## Band gap and shear modulus of crystals of space group P3m1

This table gathers calculated values of the band gap and shear modulus for 7 crystals of space group P3m1. All of them come from optB88-vdW calculations run in CP2K.

```
crystal    band gap (eV)  shear modulus (GPa)
Pt4Se5S3            0.00                   30
Al2PN               0.00                   64
AlGaSbAs            0.00                   33
TaVMo               0.00                   64
AlGaBi2             0.00                   21
Zn3HgSeS3           0.56                   23
SrIBr               3.91                    7
```

The two properties tend to move in opposite directions: where the band gap is larger, the shear modulus is usually lower. One exception is Zn3HgSeS3 compared with AlGaBi2. Although the band gap of Zn3HgSeS3 is larger, at 0.56 eV against 0.00 eV, its shear modulus of 23 GPa is higher than the 21 GPa of AlGaBi2.